## Calculated band gap, formation energy and mean nearest-neighbour distance of crystals of space group C2/m that contain oxygen

The 14 crystals of space group C2/m that contain oxygen in the table below were calculated with PBE in VASP 6.6.1, and for each we give the band gap, formation energy and mean nearest-neighbour distance.

```
crystal,band gap (eV),formation energy (eV/atom),mean nearest-neighbour distance (Å)
ZrSi3O8,3.014,-2.68,1.823
Mg4HfSiO8,3.296,-2.83,1.913
Mg4ZrSiO8,3.127,-2.79,1.916
YAlO3,3.975,-3.14,1.978
Ti3Bi4O12,1.796,-2.09,2.000
HfW3O8,0.000,-2.16,2.002
HfTi2NbO8,0.000,-3.03,2.007
LaMg2NbO6,2.985,-2.80,2.025
GdGaO3,2.781,-2.53,2.037
ZrTi3S2O6,0.196,-2.46,2.043
Mg3CuO4,0.000,-2.12,2.051
NaSn2BiO6,1.892,-1.43,2.075
FeNiO2,0.000,-0.76,2.083
Na2LiRh3O6,1.207,-1.17,2.139
```

Crystals with a higher formation energy tend to have a larger mean nearest-neighbour distance as well, though not necessarily without exceptions. The trend does not hold for ZrSi3O8 and HfTi2NbO8. Although the formation energy of ZrSi3O8 is higher (-2.68 eV/atom versus -3.03 eV/atom), its mean nearest-neighbour distance (1.823 Å) is smaller than that of HfTi2NbO8 (2.007 Å). Of all the entries, Na2LiRh3O6 reaches the largest mean nearest-neighbour distance (2.139 Å), while ZrSi3O8 has the smallest mean nearest-neighbour distance (1.823 Å).